**Table of formation energy, effective hole mass, effective electron mass and band gap for crystals of 5 elements**

For 6 crystals of 5 elements, we calculated the formation energy, effective hole mass, effective electron mass and band gap with PBE in SIESTA, and the results are gathered in the table below.

| crystal | structure | formation energy (eV/atom) | hole mass (mₑ) | electron mass (mₑ) | band gap (eV) |
|---|---|---|---|---|---|
| Li3AlGaInO6 | Cm | -2.13 | 1.24 | 0.4 | 3.033 |
| ZrHfSiGeO8 | I-4 | -2.76 | 1.52 | 1.6 | 3.958 |
| CsRbNa4B2O6 | Pmm2 | -2.09 | 2.55 | 0.4 | 3.085 |
| SrLi2TaNbO7 | Cmcm | -2.80 | 1.65 | 0.4 | 1.740 |
| Y2AlGaIn2N6 | Pm | -0.73 | 0.70 | 0.2 | 1.213 |
| Mg7ZnTeSeS6 | Cm | -1.25 | 0.57 | 0.2 | 1.586 |

For the band gap, the two extremes are ZrHfSiGeO8, at 3.958 eV, and Y2AlGaIn2N6, at 1.213 eV. There is a general tendency for the band gap to be larger in crystals whose effective electron mass is larger.